# Calculated maximum gap near the Fermi level and maximum atomic spin moment of point defects in crystals that contain yttrium

This table holds calculated values of the maximum gap near the Fermi level and maximum atomic spin moment for 13 point defects in crystals that contain yttrium. All calculations used HSE06@PBE and were run in GPAW. Before these calculations, the structures had been relaxed with PBEsol.

```
crystal    crystal structure                                                               defect  max. gap near the Fermi level (eV)  max. spin moment of an atom (μB)
Y2Si2O7                 C2/m                                           Bi-doped, cell of 33 atoms                                3.14                              0.21
Y2AlGaO6                  R3                                           Hf-doped, cell of 40 atoms                                5.03                              0.28
La3YO6                    Cm                                                              8.33% N                                3.31                              0.24
Y2TaNbO8                  C2                                            N-doped, cell of 24 atoms                                2.61                              0.25
LuYF6                   P2/m              F vacancy (next to 3 F, 2 Lu and 1 Y), cell of 31 atoms                                7.47                              0.10
YNbO4                   P2/c                                            W-doped, cell of 24 atoms                                3.58                              0.61
LaYO3                  P-3m1                                                              5.56% N                                3.47                              0.22
LaYTa2O8                  C2                           Ta vacancy (site 2 of 2), cell of 23 atoms                                3.56                              0.27
Cs2YAgCl6              Fm-3m                                           Te-doped, cell of 30 atoms                                2.60                              0.34
LaYNb2O8                  C2                                           Mo-doped, cell of 24 atoms                                2.80                              0.72
YAlO3                   Imma                                           Zr-doped, cell of 40 atoms                                4.91                              0.55
YClO                  P4/nmm  Se-doped, −1.5% biaxial strain in the (001) plane, cell of 24 atoms                                4.07                              0.30
YTaO4                   P2/c                                   Y-on-Ta antisite, cell of 24 atoms                                4.21                              0.30
```

In this table, the maximum atomic spin moment and the maximum gap near the Fermi level show no clear relation. Of all entries, Mo-doped LaYNb2O8 has the largest maximum atomic spin moment (0.72 μB), while the F vacancy in LuYF6 has the smallest (0.10 μB).